For 14 crystals that contain iridium, the density of states near the Fermi level and mean nearest-neighbour distance were calculated with AM05, using VASP, and are collected in the following table.

| crystal | structure | DOS within 0.2 eV of the Fermi level (states/eV per atom) | mean nearest-neighbour distance (Å) |
|---|---|---|---|
| PtIrSi2 | Pmc2_1 | 0.145 | 2.40 |
| NiIrGe | P4/nmm | 0.897 | 2.39 |
| LaIr3Ge2 | P6/mmm | 0.344 | 2.63 |
| ThIr2 | cubic Laves | 0.955 | 2.84 |
| PdIrO2 | R-3m | 0.289 | 2.00 |
| Sc3Al3Ga2Ir | P-62m | 0.370 | 2.65 |
| ZrGaIr4 | F-43m | 1.007 | 2.72 |
| ZrAgIr4 | F-43m | 1.106 | 2.72 |
| AlIr3 | Cu3Au type | 1.014 | 2.70 |
| GaIr3 | Cu3Au type | 1.113 | 2.71 |
| Ir3Pb | Cu3Au type | 1.283 | 2.82 |
| Ti5Ir3 | P4/mmm | 0.678 | 2.66 |
| IrRuSi4 | P4/mmm | 0.592 | 2.44 |
| Al2Ir | P-62m | 0.243 | 2.57 |

Where the density of states near the Fermi level is higher, the mean nearest-neighbour distance is mostly larger too. Against this tendency, NiIrGe has a higher density of states near the Fermi level than LaIr3Ge2 (0.897 states/eV per atom against 0.344 states/eV per atom) and still a smaller mean nearest-neighbour distance (2.39 Å against 2.63 Å). Of all crystals listed, ThIr2 has the largest mean nearest-neighbour distance, at 2.84 Å, and PdIrO2 the smallest, at 2.00 Å.